The table below lists the change in volume per atom, substitution energy and distance to the site's neighbours of 8 sodium-doped crystals. All values were calculated with MACE-MPA-0 in MACE.

| crystal | crystal structure | defect | change in volume (%) | substitution energy (eV) | mean distance to neighbours (Å) |
|---|---|---|---|---|---|
| BaSrTi2O6 | P4mm | Na-doped, cell of 40 atoms | 0.01 | 3.817 | 2.842 |
| MgO2 | Pa-3 | Na-doped, cell of 48 atoms | 1.48 | 3.390 | 2.326 |
| CaSc2O4 | Cmcm | Na-doped, cell of 42 atoms | 0.16 | 3.329 | 2.486 |
| LiGaSe2 | P-4m2 | Na-doped, cell of 32 atoms | 2.24 | 0.493 | 2.728 |
| K3LiGe4 | Pnma | Na-doped, cell of 32 atoms | -0.98 | 0.391 | 3.805 |
| KCaCO3F | P-6m2 | Na-doped, cell of 28 atoms | -2.09 | 0.368 | 2.803 |
| KAuC2N2 | R-3 | Na-doped, cell of 36 atoms | -4.16 | 0.366 | 2.617 |
| K4HgP2 | R-3m | Na-doped, cell of 28 atoms | -1.60 | 0.244 | 3.562 |

The substitution energy and the change in volume per atom mostly move in the same direction. A crystal with a higher substitution energy usually also has a larger change in volume per atom. Compare Na-doped BaSrTi2O6 and Na-doped LiGaSe2: the substitution energy is higher for Na-doped BaSrTi2O6 (3.817 eV as opposed to 0.493 eV), yet the change in volume per atom of Na-doped BaSrTi2O6 is smaller, at 0.01 % against 2.24 %. Of the crystals in the table, 4 contain potassium. Their mean substitution energy is 0.342 eV, while the remaining crystals average 2.757 eV. The substitution energy ranges from 0.244 eV for Na-doped K4HgP2 to 3.817 eV for Na-doped BaSrTi2O6.

For these defects, which are neutral, the energies are based on exchanging atoms with the pure elements.